**Crystals that contain silicon: minimum optical phonon frequency, volume per atom and maximum zone-centre phonon frequency without LO shift**

We run LAMMPS with rigid-ion Morse on 10 crystals that contain silicon and report their calculated minimum optical phonon frequency, volume per atom and maximum zone-centre phonon frequency without LO shift in the table.

| crystal | structure | min. optical phonon at Γ (cm⁻¹) | volume per atom (Å³) | max. phonon at Γ, no LO shift (cm⁻¹) |
|---|---|---|---|---|
| SiO2 | C222_1 | 33.30 | 15.180 | 1115.49 |
| Si2GeSnO8 | Cmm2 | -47.60 | 9.472 | 985.04 |
| Si3SnO8 | Fmm2 | -55.48 | 20.350 | 1058.00 |
| Zr2SiSnO8 | I-4m2 | -79.86 | 12.184 | 1025.74 |
| Si3SnO8 | Cmmm | -80.46 | 9.191 | 995.75 |
| Sc2Si2O7 | Fd-3m | -82.62 | 9.690 | 934.69 |
| ZrSi2GeO8 | Cmm2 | -129.79 | 9.699 | 1024.97 |
| SnSiO4 | P2_12_12 | -152.06 | 10.084 | 908.04 |
| TiSi2SnO8 | Cmmm | -163.15 | 9.719 | 948.75 |
| Mg2SiSn2O8 | C2/m | -269.10 | 11.621 | 837.89 |

The minimum optical phonon frequency ranges from -269.10 cm⁻¹ for Mg2SiSn2O8 to 33.30 cm⁻¹ for SiO2. A higher minimum optical phonon frequency tends to go with a higher maximum zone-centre phonon frequency without LO shift in this set. One exception involves Si2GeSnO8 and Zr2SiSnO8. The minimum optical phonon frequency of Si2GeSnO8 is higher (-47.60 cm⁻¹ against -79.86 cm⁻¹), but its maximum zone-centre phonon frequency without LO shift is lower (985.04 cm⁻¹ against 1025.74 cm⁻¹).

The phonon table uses negative numbers for imaginary frequencies. Each of these signals that the structure, as given, is not stable in this form.